Table of distance to the site's neighbours, change in volume per atom and substitution energy for gallium-doped crystals that contain oxygen

This table gives calculated distance to the site's neighbours, change in volume per atom and substitution energy for 21 gallium-doped crystals that contain oxygen. The calculations used PET-OMat-S and were run in UPET.

| crystal | crystal structure | defect | mean distance to neighbours (Å) | change in volume (%) | substitution energy (eV) |
|---|---|---|---|---|---|
| Ti3Pb2O8 | C2/m | Ga-doped, cell of 26 atoms | 1.87 | −0.4 | 0.16 |
| TiO2 | Fd-3m | Ga-doped, cell of 24 atoms | 1.83 | −0.1 | 5.76 |
| HfSi2SnO8 | I-4m2 | Ga-doped, cell of 36 atoms | 1.82 | 2.0 | 4.91 |
| SiO2 | C222_1 | Ga-doped, cell of 36 atoms | 1.83 | 1.2 | 4.94 |
| SiGeO4 | I-4 | Ga-doped, cell of 30 atoms | 1.84 | −0.3 | 1.51 |
| SnSiO4 | P-42_1m | Ga-doped, cell of 24 atoms | 2.01 | −2.3 | 0.65 |
| CdGeO3 | R-3c | Ga-doped, cell of 40 atoms | 2.02 | 0.7 | 0.20 |
| ZnCdSnO4 | Imma | Ga-doped, cell of 28 atoms | 2.09 | −1.9 | 1.00 |
| Mg3ZnO4 | Cmmm | Ga-doped, cell of 32 atoms | 2.19 | 1.8 | 1.49 |
| ZrHfGe2O8 | I-4 | Ga-doped, cell of 24 atoms | 1.88 | 1.0 | 1.41 |
| ScAlO3 | Pnma | Ga-doped, cell of 40 atoms | 2.32 | −0.4 | 4.80 |
| SrSiO3 | cubic perovskite | Ga-doped, cell of 40 atoms | 1.99 | 2.7 | 2.11 |
| Cu2O | Pn-3m | Ga-doped, cell of 24 atoms | 2.18 | 2.8 | −0.10 |
| MgZn3O4 | P3m1 | Ga-doped, cell of 48 atoms | 1.91 | 0.3 | −0.21 |
| MgZn2O3 | P3m1 | Ga-doped, cell of 48 atoms | 1.91 | 0.4 | −0.14 |
| Zn2SiO4 | I-42d | Ga-doped, cell of 28 atoms | 1.86 | 2.5 | 4.83 |
| HfZn2SnO6 | R3 | Ga-doped, cell of 40 atoms | 1.94 | −0.4 | −0.18 |
| SrTi2PbO6 | I4mm | Ga-doped, cell of 40 atoms | 2.55 | 1.7 | 0.70 |
| Si2GeSnO8 | Immm | Ga-doped, cell of 48 atoms | 1.97 | −1.1 | 0.06 |
| MgSiO3 | R-3 | Ga-doped, cell of 40 atoms | 1.98 | 2.5 | 3.77 |
| SrTiO3 | cubic perovskite | Ga-doped, cell of 40 atoms | 2.00 | 0.1 | 5.21 |

Within this set, the change in volume per atom does not follow the substitution energy in any recognizable way. In terms of substitution energy, Ga-doped ScAlO3 (4.80 eV) and Ga-doped Zn2SiO4 (4.83 eV) are almost indistinguishable. Their change in volume per atom, however, is −0.4 % and 2.5 % respectively. At 2.8 %, Ga-doped Cu2O has the largest change in volume per atom in the table, and Ga-doped SnSiO4, at −2.3 %, has the smallest. All defects considered are neutral. Their energies are given for atoms exchanged with the pure elements.